For 15 crystals of space group P4/mmm, the density of states near the Fermi level, Fermi velocity and volume per atom were obtained from PBEsol calculations carried out with Quantum ESPRESSO, and the results are collected in the following table. The mean atomic mass is not a result of the calculations but follows directly from the chemical formula.

| crystal | mean atomic mass (u) | DOS within 0.2 eV of the Fermi level (states/eV per atom) | mean Fermi velocity (×10⁵ m/s) | volume per atom (Å³) |
|---|---|---|---|---|
| AgBi | 158.43 | 0.385 | 11.62 | 23.353 |
| Hg2Pt | 198.75 | 0.331 | 9.17 | 21.728 |
| InCuPt2 | 142.13 | 0.263 | 6.24 | 15.098 |
| HfNiSi2 | 73.34 | 0.456 | 5.18 | 13.900 |
| HfVCN | 63.86 | 0.603 | 4.54 | 10.449 |
| TiRu2W | 108.46 | 0.715 | 4.51 | 14.326 |
| VRh | 76.93 | 1.075 | 4.45 | 13.189 |
| Fe2PdPt | 103.30 | 0.618 | 4.31 | 13.284 |
| TiVAl2 | 38.19 | 0.764 | 3.73 | 14.774 |
| ZnRu2Ge | 85.04 | 1.018 | 3.65 | 13.297 |
| TiCdPd2 | 93.28 | 0.828 | 3.22 | 16.106 |
| TiCo2Ir | 89.49 | 1.067 | 3.09 | 12.055 |
| V2MnRu | 64.47 | 0.801 | 3.02 | 12.239 |
| Ti2CuPt | 88.59 | 1.143 | 2.83 | 14.626 |
| Ti2AlCo | 45.41 | 1.210 | 2.55 | 14.028 |

As a rule, those crystals whose density of states near the Fermi level is higher have a Fermi velocity that is lower. Not every pair follows the trend. VRh, whose density of states near the Fermi level is higher than that of V2MnRu (1.075 states/eV per atom versus 0.801 states/eV per atom), has a Fermi velocity of 4.45 ×10⁵ m/s, which is higher than the 3.02 ×10⁵ m/s found for V2MnRu. The Fermi velocity is highest for AgBi, with 11.62 ×10⁵ m/s, and lowest for Ti2AlCo, with 2.55 ×10⁵ m/s. For the 6 crystals that contain titanium, the Fermi velocity averages 3.32 ×10⁵ m/s. The other crystals have a mean value of 5.80 ×10⁵ m/s.